The table lists the volume per atom and Debye temperature of 15 crystals of three elements, calculated with PET-OMAD-S+D3(BJ) in UPET 0.3.1. No calculation is needed for the mean atomic mass, since the formula determines it.

| crystal | structure | volume per atom (Å³) | elastic Debye temperature (K) | mean atomic mass (u) |
|---|---|---|---|---|
| HfSi7C8 | Pm | 10.8 | 786.2 | 29.4 |
| LaOF | half-Heusler | 15.8 | 674.1 | 58.0 |
| ScGaN2 | R-3m | 10.1 | 661.1 | 35.7 |
| KTaO3 | cubic perovskite | 12.5 | 594.8 | 53.6 |
| GeSnO4 | Cmmm | 10.6 | 584.1 | 42.6 |
| Ta3SbO10 | Pm | 13.7 | 420.6 | 58.9 |
| BaHfS3 | P4mm | 23.5 | 331.5 | 82.4 |
| Hf5GeN8 | Pm | 14.8 | 321.4 | 76.9 |
| Sr4SeS3 | Pm-3m | 26.4 | 314.8 | 65.7 |
| GaInAs2 | Pmn2_1 | 24.6 | 259.8 | 83.6 |
| AlGa2Sb3 | C222_1 | 27.7 | 248.2 | 88.6 |
| Zn3Te2S | P3m1 | 24.1 | 247.9 | 80.6 |
| ZnCd2S3 | Imm2 | 22.1 | 247.2 | 64.4 |
| GaIn2Sb3 | Imm2 | 31.3 | 201.9 | 110.8 |
| ZnCd2Se3 | Imm2 | 25.2 | 200.3 | 87.9 |

The Debye temperature and the mean atomic mass tend to move in opposite directions: a higher Debye temperature usually comes with a lower mean atomic mass. The tendency does not hold for BaHfS3 and ZnCd2S3. Although BaHfS3 has a higher Debye temperature (331.5 K against 247.2 K), its mean atomic mass of 82.4 u is higher than the 64.4 u of ZnCd2S3. The same happens with LaOF and GeSnO4: LaOF has the higher Debye temperature, 674.1 K versus 584.1 K, while its mean atomic mass, 58.0 u, is higher than that of GeSnO4, 42.6 u. HfSi7C8 has the highest Debye temperature in the table, 786.2 K, and ZnCd2Se3 has the lowest Debye temperature, 200.3 K. The 4 crystals that contain oxygen have a mean Debye temperature of 568.4 K, the others a mean of 347.3 K.